### Crystals of space group Pm: minimum direct gaps

This table holds calculated minimum direct gaps for 7 crystals of space group Pm. The calculations used WC as implemented in Quantum ESPRESSO 7.5. The crystal structures were relaxed beforehand with PBEsol. The mean atomic mass is not a calculated result. It follows from the formula.

\begin{tabular}{lrr}
\hline
crystal & minimum direct gap (eV) & mean atomic mass (u) \\
\hline
AlB3N4 & 3.6 & 14.43 \\
NaNbO3 & 2.9 & 32.78 \\
Zr2HfTiO8 & 3.5 & 44.73 \\
SiGe & 0.4 & 50.36 \\
ZrHf2TiO8 & 3.7 & 52.01 \\
ZrTi2Pb3O9 & 2.3 & 63.50 \\
La2Br3Cl3 & 3.4 & 77.99 \\
\hline
\end{tabular}

No clear relation between the mean atomic mass and the minimum direct gap is seen in this table. The largest minimum direct gap belongs to ZrHf2TiO8, at 3.7 eV. The smallest minimum direct gap belongs to SiGe, at 0.4 eV.